### Crystals that contain gallium: calculated formation energy, density and density of states near the Fermi level

Using VASP 6.6.1, we computed the formation energy, density and density of states near the Fermi level of 11 crystals that contain gallium at the LDA level. The results are listed in the table. The mean atomic mass is determined by the composition and is therefore not an outcome of the calculations.

```
crystal       structure  mean atomic mass (u)  formation energy (eV/atom)  density (g/cm³)  DOS within 0.2 eV of the Fermi level (states/eV per atom)
YGaPt             P-62m                 117.9                       -1.13           10.521                                                      0.657
ScGa3C3           P-6m2                  41.5                        0.63            5.145                                                      0.551
GaIn2Te4           P3m1                 115.7                       -0.19            5.999                                                      0.452
Al5Ga2             C2/m                  39.2                        0.01            4.035                                                      0.374
GaNiAs     half-Heusler                  67.8                       -0.33            7.613                                                      0.319
Mg3GaN            Pm-3m                  31.3                       -0.53            3.493                                                      0.287
LaGa3Ag           I-4m2                  91.2                       -0.56            7.873                                                      0.263
Ga5CdP4             R3m                  58.5                       -0.22            4.678                                                      0.253
AlGa3AsN3          P3m1                  44.1                       -0.63            5.589                                                      0.165
Ga5AsN4             R3m                  48.0                       -0.49            6.208                                                      0.136
Ga3BSb4             R3m                  88.4                        0.12            5.829                                                      0.038
```

With a density of 10.521 g/cm³, YGaPt stands at the upper end of the range, while Mg3GaN, at 3.493 g/cm³, marks the lower end. A higher density is, for most of the crystals, accompanied by a higher mean atomic mass. Comparing GaNiAs and GaIn2Te4 shows a deviation from this behaviour, since GaNiAs combines a higher density (7.613 g/cm³ against 5.999 g/cm³) with a mean atomic mass that is lower (67.8 u against 115.7 u). The lower density of GaIn2Te4 despite its heavier atoms follows from the room they occupy: the volume per atom is 32.0 Å³, against 14.8 Å³ for GaNiAs. As density equals the mean atomic mass divided by the volume per atom, the larger volume outweighs the larger mass. A further exception concerns AlGa3AsN3 and Ga5CdP4: AlGa3AsN3 has the higher density (5.589 g/cm³ against 4.678 g/cm³), yet its mean atomic mass of 44.1 u is lower than the 58.5 u found for Ga5CdP4. The comparison between Ga5CdP4 and AlGa3AsN3 is settled by the space each atom occupies. With a volume per atom of 20.8 Å³ against 13.1 Å³, the atoms of Ga5CdP4 are spread more widely, so that Ga5CdP4 is the less dense crystal even though its atoms are heavier, since density is mean atomic mass over volume per atom.